Each row of the table is one of 7 crystals that contain nitrogen. The columns hold density and mean nearest-neighbour distance, and these were computed in VASP 6.6.1 with PBE.

\begin{tabular}{lrr}
\hline
crystal & density (g/cm³) & mean nearest-neighbour distance (Å) \\
\hline
Si2GeN4 (Pm) & 3.89 & 1.76 \\
AlBSbN (Pmm2) & 4.85 & 1.90 \\
YAlGa2N4 (Pm) & 4.97 & 1.96 \\
Ti2WMoCN (Imm2) & 8.75 & 2.05 \\
GaNi3N (Pm-3m) & 7.95 & 2.05 \\
WN (P6\_3mc) & 15.97 & 2.17 \\
Y2ScInN4 (R3m) & 6.05 & 2.36 \\
\hline
\end{tabular}

- The largest mean nearest-neighbour distance in this set belongs to Y2ScInN4, and the smallest mean nearest-neighbour distance belongs to Si2GeN4. Their values are 2.36 Å and 1.76 Å.
- For most crystals here, the mean nearest-neighbour distance and the density change in the same direction. A larger mean nearest-neighbour distance usually comes with a higher density.
- The tendency does not hold everywhere. Take Y2ScInN4 and Ti2WMoCN. The mean nearest-neighbour distance of Y2ScInN4 is 2.36 Å and that of Ti2WMoCN is 2.05 Å, so Y2ScInN4 has the larger mean nearest-neighbour distance. Even so, the density of Y2ScInN4 is lower than that of Ti2WMoCN, 6.05 g/cm³ compared with 8.75 g/cm³.